Films with (100) faces: density of states near the Fermi level and work function

Below are density of states near the Fermi level and work function for 8 films with (100) faces, as obtained from calculations with r2SCAN+rVV10 in VASP. Structures used here come from an earlier relaxation with PBE.

| crystal | crystal structure | film | DOS within 0.2 eV of the Fermi level (states/eV per atom) | work function (eV) |
|---|---|---|---|---|
| IrMo(100) | Pmma | 13.4 Å | 0.7 | 4.9 |
| TaPd3(100) | I4/mmm | 7.9 Å | 0.8 | 4.8 |
| Ni2SiGe(100) | P2_1 | 4.7 Å | 0.4 | 4.7 |
| HfAl3(100) | I4/mmm | 6.0 Å | 0.6 | 4.5 |
| In2Au(100) | P4/nmm | 7.1 Å | 0.4 | 4.0 |
| ZrHf3N4(100) | Imm2 | 4.7 Å | 0.6 | 4.0 |
| LaNi2B2C(100) | I4/mmm | 7.6 Å | 0.4 | 3.8 |
| Zr2Au(100) | I4/mmm | 5.0 Å | 1.4 | 3.7 |

The work function ranges from 3.7 eV for Zr2Au(100) to 4.9 eV for IrMo(100). Density of states near the Fermi level and work function show no consistent connection in these data.